# Point defects in crystals that contain phosphorus and their calculated density of states near the Fermi level, maximum shift of a host atom, defect formation energy and outward shift of the neighbours

For 15 point defects in crystals that contain phosphorus, we calculated the density of states near the Fermi level, maximum shift of a host atom, defect formation energy and outward shift of the neighbours with PBEsol, using the unnamed plane-wave code, and collect the results in the following table.

\begin{tabular}{lrrrrrr}
\hline
crystal & crystal structure & defect & DOS within 0.4 eV of the Fermi level (states/eV per atom) & max. shift of a host atom (Å) & defect formation energy (eV) & mean outward shift of neighbours (Å) \\
\hline
ThAgPO & P4/nmm & Th vacancy, cell of 31 atoms & 0.4 & 0.23 & 7.56 & 0.228 \\
Ga5PN4 & R3m & Ga vacancy (site 2 of 5), cell of 29 atoms & 0.3 & 0.28 & 5.79 & 0.253 \\
TaNbP2 & Cm & Ta vacancy (site 1 of 3), cell of 35 atoms & 0.4 & 0.08 & 4.72 & -0.042 \\
Y3Sc2InP6 & P3m1 & P-on-Y antisite (site 3 of 3), cell of 48 atoms & 0.2 & 0.26 & 4.47 & -0.181 \\
In4As2PN & R3m & In vacancy (next to 1 N), cell of 31 atoms & 0.3 & 0.32 & 3.98 & 0.213 \\
NbAsP & C2/m & As-on-Nb antisite, cell of 36 atoms & 0.3 & 0.24 & 3.86 & 0.095 \\
Nb3P2C & R32 & C-on-P antisite, cell of 24 atoms & 0.6 & 0.21 & 2.03 & -0.140 \\
AlP & NiAs type & Al vacancy, cell of 71 atoms & 0.3 & 0.20 & 1.84 & 0.039 \\
MnP & Pnma & P-on-Mn antisite, cell of 32 atoms & 0.7 & 0.26 & 1.48 & 0.131 \\
LiNi2P2 & I4/mmm & Ni vacancy, cell of 24 atoms & 0.5 & 0.08 & 1.42 & -0.075 \\
WP2 & C2/m & W vacancy, cell of 35 atoms & 0.3 & 0.19 & 1.34 & -0.049 \\
Ba3Zn2Au2P4 & P-3m1 & P-on-Au antisite, cell of 33 atoms & 0.2 & 0.09 & 0.98 & 0.026 \\
GaPt5P & P4/mmm & Ga-on-Pt antisite (11-fold site), cell of 28 atoms & 0.3 & 0.29 & 0.64 & 0.216 \\
GeSnAsP & Cm & Sn-on-P antisite, cell of 36 atoms & 0.3 & 0.45 & 0.37 & 0.192 \\
InBP2 & R3m & P vacancy (4-fold site), cell of 27 atoms & 0.1 & 0.42 & -0.44 & 0.325 \\
\hline
\end{tabular}

At the two ends of the range in outward shift of the neighbours are the P vacancy in InBP2, with 0.325 Å, and the P-on-Y antisite in Y3Sc2InP6, with -0.181 Å. Looking down the table, one sees that the maximum shift of a host atom mostly follows the outward shift of the neighbours: crystals with a larger outward shift of the neighbours usually have a larger maximum shift of a host atom. The P-on-Au antisite in Ba3Zn2Au2P4 is an exception to this trend: its outward shift of the neighbours is larger than that of the P-on-Y antisite in Y3Sc2InP6 (0.026 Å against -0.181 Å), yet its maximum shift of a host atom is smaller (0.09 Å against 0.26 Å). Averaged over the 3 crystals that contain niobium, the outward shift of the neighbours is -0.029 Å. For the others, the mean is 0.110 Å.

Each defect is neutral, and its energy is computed for atoms exchanged with the pure elements.